The table lists the work function, density of states near the Fermi level, net spin moment per atom and surface energy of 10 films with (10-10) faces, calculated with PBEsol in Quantum ESPRESSO 7.5.

| crystal | crystal structure | film | work function (eV) | DOS within 0.2 eV of the Fermi level (states/eV per atom) | net moment per atom (μB) | surface energy (J/m²) |
|---|---|---|---|---|---|---|
| BaMoS3(10-10) | P6_3/mmc | 17.3 Å | 3.695 | 0.5 | 0.251 | 0.312 |
| FeSb(10-10) | NiAs type | 13.7 Å | 4.654 | 1.1 | 0.748 | 1.359 |
| CoPd(10-10) | NiAs type | 4.6 Å | 5.120 | 1.4 | 1.149 | 1.831 |
| NiPd(10-10) | R-3m | 6.1 Å | 5.041 | 1.6 | 0.568 | 2.031 |
| VPtSi(10-10) | P6_3/mmc | 3.6 Å | 4.948 | 1.1 | 0.000 | 2.119 |
| CoCu(10-10) | P-3m1 | 8.6 Å | 4.873 | 0.7 | 0.824 | 2.209 |
| Fe2Co3Ge(10-10) | P-3m1 | 10.3 Å | 4.543 | 0.6 | 1.610 | 2.401 |
| FeNi(10-10) | R-3m | 5.7 Å | 4.684 | 1.1 | 1.765 | 2.673 |
| CoNi(10-10) | R-3m | 4.9 Å | 4.756 | 1.4 | 1.285 | 2.819 |
| CrFe2(10-10) | P-3m1 | 13.7 Å | 4.579 | 1.0 | 1.287 | 3.294 |

Density of states near the Fermi level and work function tend to rise together: a higher density of states near the Fermi level mostly means a larger work function. FeSb(10-10) is an exception: its density of states near the Fermi level is higher than that of CoCu(10-10) (1.1 states/eV per atom against 0.7 states/eV per atom), yet its work function is smaller (4.654 eV against 4.873 eV). Another exception concerns CoNi(10-10), whose density of states near the Fermi level of 1.4 states/eV per atom is higher than the 1.1 states/eV per atom of VPtSi(10-10), but whose work function of 4.756 eV is smaller than the 4.948 eV of VPtSi(10-10). The 3 crystals that contain nickel have a mean density of states near the Fermi level of 1.4 states/eV per atom, the others one of 0.9 states/eV per atom. The density of states near the Fermi level is highest for NiPd(10-10) and lowest for BaMoS3(10-10), at 1.6 states/eV per atom and 0.5 states/eV per atom.